The table lists maximum shift of a host atom and outward shift of the neighbours for 8 point defects in crystals that contain tantalum, calculated with SevenNet-l3i5 in SevenNet 0.13.0.

<table>
<tr><th>crystal</th><th>crystal structure</th><th>defect</th><th>max. shift of a host atom (Å)</th><th>mean outward shift of neighbours (Å)</th></tr>
<tr><td>TaW2</td><td>Fmmm</td><td>W-on-Ta antisite, −1.2% biaxial strain in the (001) plane, cell of 36 atoms</td><td>0.03</td><td>0.0</td></tr>
<tr><td>ZrTa2C3</td><td>I4/mmm</td><td>Zr vacancy, cell of 29 atoms</td><td>0.07</td><td>0.1</td></tr>
<tr><td>Ta2C</td><td>CdI2 type</td><td>Ta vacancy, cell of 26 atoms</td><td>0.08</td><td>0.1</td></tr>
<tr><td>ZrTaIr2Si2</td><td>Pmn2_1</td><td>Ir vacancy (site 2 of 2), cell of 23 atoms</td><td>0.09</td><td>-0.1</td></tr>
<tr><td>TaMo3N4</td><td>P-6m2</td><td>Mo-on-Ta antisite, cell of 32 atoms</td><td>0.10</td><td>0.0</td></tr>
<tr><td>ZrTa5C6</td><td>P-3m1</td><td>Ta vacancy (site 1 of 3), cell of 47 atoms</td><td>0.11</td><td>0.1</td></tr>
<tr><td>LiTaO3</td><td>R3c</td><td>Li vacancy, cell of 39 atoms</td><td>0.13</td><td>0.1</td></tr>
<tr><td>TaCu</td><td>R-3m</td><td>Ta vacancy, cell of 31 atoms</td><td>0.13</td><td>-0.1</td></tr>
</table>

The outward shift of the neighbours does not follow the maximum shift of a host atom in any clear way here.